**Calculated densities of states near the Fermi level of crystals of space group P-6m2**

For 19 crystals of space group P-6m2, the table gives the densities of states near the Fermi level. These are calculated values, obtained with PBEsol in CP2K. The structures used here come from an earlier relaxation with r2SCAN. The mean atomic mass is included for reference and follows from the formula, not from any calculation. Keep in mind that such calculations say nothing about whether every one of these crystals can be made, and some are known only from theory.

| crystal | mean atomic mass (u) | DOS within 0.2 eV of the Fermi level (states/eV per atom) |
|---|---|---|
| NbVN2 | 43 | 0.179 |
| NbCrN2 | 43 | 0.598 |
| Li2SnPbO4 | 50 | 0.147 |
| Na2SnPbO4 | 54 | 0.106 |
| Ni4SiGe | 56 | 0.592 |
| SrAlGe | 62 | 0.418 |
| TiTaAlC | 67 | 0.345 |
| TaVCo6 | 73 | 0.915 |
| TaMoCN | 76 | 0.468 |
| ZrTaAlC | 78 | 0.372 |
| TaCo6Mo | 79 | 1.001 |
| SrAg4CS | 80 | 0.248 |
| Ta2MoN3 | 83 | 0.393 |
| Pd4SiGe | 88 | 0.517 |
| Ta4RuN5 | 89 | 0.389 |
| InNi2Ag3 | 93 | 0.627 |
| Ta2WN3 | 98 | 0.367 |
| Rb3K3Bi2 | 99 | 0.057 |
| Ag3Pd | 108 | 0.364 |

The density of states near the Fermi level spans from 0.057 states/eV per atom for Rb3K3Bi2 to 1.001 states/eV per atom for TaCo6Mo. We see no clear trend linking the mean atomic mass to the density of states near the Fermi level in this set. For ZrTaAlC and TaCo6Mo, the mean atomic mass hardly differs (78 u against 79 u), whereas the density of states near the Fermi level does (0.372 states/eV per atom against 1.001 states/eV per atom).